The table below lists the mean nearest-neighbour distance, electron affinity and band gap of 10 single layers, all calculated with vdW-DF-cx in SIESTA.

```
crystal   mean nearest-neighbour distance (Å)  electron affinity (eV)  band gap (eV)
NiSnBr4                                  2.65                     5.5          0.420
BP                                       1.88                     4.2          0.947
Bi2TeSe2                                 2.96                     4.8          1.199
CrCl3                                    2.34                     4.7          1.758
GaSe                                     2.48                     3.7          2.097
GaN                                      1.86                     3.0          2.332
TlF                                      2.49                     1.9          3.692
CdCl2                                    2.65                     3.7          4.194
BN                                       1.46                     1.5          4.548
YCl3                                     2.64                     3.4          4.893
```

The largest electron affinity belongs to NiSnBr4, with 5.5 eV, and the smallest electron affinity to BN, with 1.5 eV. Where the electron affinity is larger, the band gap is usually smaller. For CdCl2 and GaN the rule breaks down. The electron affinity is 3.7 eV for CdCl2 and 3.0 eV for GaN, while the band gap is 4.194 eV for CdCl2 and 2.332 eV for GaN, so the band gap of CdCl2 is larger.